**Point defects in crystals that contain oxygen, change in volume per atom and distance to the site's neighbours**

I calculated the change in volume per atom and distance to the site's neighbours of 8 point defects in crystals that contain oxygen with PET-OMat-S in UPET, and the table below lists the results.

| crystal | crystal structure | defect | change in volume (%) | mean distance to neighbours (Å) |
|---|---|---|---|---|
| Ba2ZrTiO6 | P4mm | As-doped, cell of 40 atoms | 3.3 | 2.43 |
| Nb2O5 | C2/m | V-doped, cell of 28 atoms | −1.8 | 1.95 |
| WMoO6 | P4/n | 4.17% N | 1.1 | 1.69 |
| Ba2TaAlO6 | Fm-3m | Zn-doped, cell of 40 atoms | 2.2 | 2.10 |
| ZnBeO2 | Pmn2_1 | 12.5% Ga, −2% biaxial strain in the (001) plane | 0.1 | 1.88 |
| Zr2HfTiO8 | I-4 | Y-doped, cell of 48 atoms | 1.4 | 2.23 |
| Bi2SeO2 | I4/mmm | Pd-doped, cell of 25 atoms | 4.7 | 2.54 |
| InCuO2 | R-3m | Ti-doped, cell of 28 atoms | −2.2 | 2.03 |

Where the change in volume per atom is larger, the distance to the site's neighbours is usually larger too. The rule is not strict. One exception is WMoO6 with 4.17% N: its change in volume per atom is larger than that of Ti-doped InCuO2 (1.1 % against −2.2 %), yet its distance to the site's neighbours is smaller (1.69 Å against 2.03 Å).